# Crystals that contain silicon: band gap and effective electron mass

Listed here are band gap and effective electron mass for 8 crystals that contain silicon. They were obtained from calculations with GPAW 26.7.0 at the TASK level. All calculations used geometries relaxed beforehand with HSE06. The mean atomic mass requires no calculation beyond the formula of each crystal.

```
crystal                    mean atomic mass (u)  band gap (eV)  electron mass (mₑ)
Au2SiPbS4 (I222)                             95            2.7                0.77
ZrSiGeSnO8 (I-4m2)                           37            4.7                0.51
SrSiO3 (cubic perovskite)                    33            5.3                0.36
SrAu2SiS4 (I222)                             80            2.5                0.35
CdSiP2 (I-42d)                               51            2.1                0.35
CaAu2SiS4 (I222)                             74            2.7                0.35
SiGe (P-6m2)                                 50            1.0                0.31
SiC (zinc blende)                            20            2.0                0.27
```

At the upper end of the effective electron mass range is Au2SiPbS4 with 0.77 mₑ. At the lower end is SiC with 0.27 mₑ. There is a tendency for the band gap to be larger in crystals whose effective electron mass is larger, with some exceptions. The tendency does not hold for Au2SiPbS4 compared with SrSiO3. With a larger effective electron mass (0.77 mₑ, against 0.36 mₑ for SrSiO3), Au2SiPbS4 has a smaller band gap, 2.7 eV against 5.3 eV.